### Crystals of space group I4mm that contain nitrogen compared by minimum optical phonon frequency, Poisson's ratio and lattice parameter a

For 14 crystals of space group I4mm that contain nitrogen, the minimum optical phonon frequency, Poisson's ratio and lattice parameter a were calculated with SevenNet-l3i5 in SevenNet, and the results are collected below.

```
crystal	min. optical phonon at Γ (cm⁻¹)	Poisson's ratio	a (Å)
AlGaInN3	88.89	0.31	2.9607
Ti2VCN2	152.80	0.27	2.9900
HfNb2V2N5	62.01	0.37	3.0690
Ti2NbCN2	151.81	0.26	3.0698
TiTaNbN3	80.97	0.38	3.0820
HfTi2CN2	138.52	0.26	3.1009
Nb2VCN2	101.76	0.31	3.1081
Nb2AlCN2	71.89	0.32	3.1340
TaNb2CN2	82.18	0.33	3.1374
ZrHfTiN3	122.13	0.29	3.1718
ZrHfNbN3	102.18	0.33	3.1872
Zr2HfNb2N5	71.90	0.33	3.1999
Zr2NbCN2	119.48	0.29	3.2556
YScInN3	114.60	0.25	3.3499
```

- The minimum optical phonon frequency and the Poisson's ratio largely run against each other: a higher minimum optical phonon frequency usually comes with a lower Poisson's ratio.
- Not every pair fits, however. Compared with YScInN3, Ti2VCN2 has the higher minimum optical phonon frequency, 152.80 cm⁻¹ against 114.60 cm⁻¹, and still its Poisson's ratio of 0.27 is higher than the 0.25 of YScInN3.
- A mean minimum optical phonon frequency of 129.25 cm⁻¹ belongs to the 5 crystals that contain titanium, and one of 90.54 cm⁻¹ to all the others.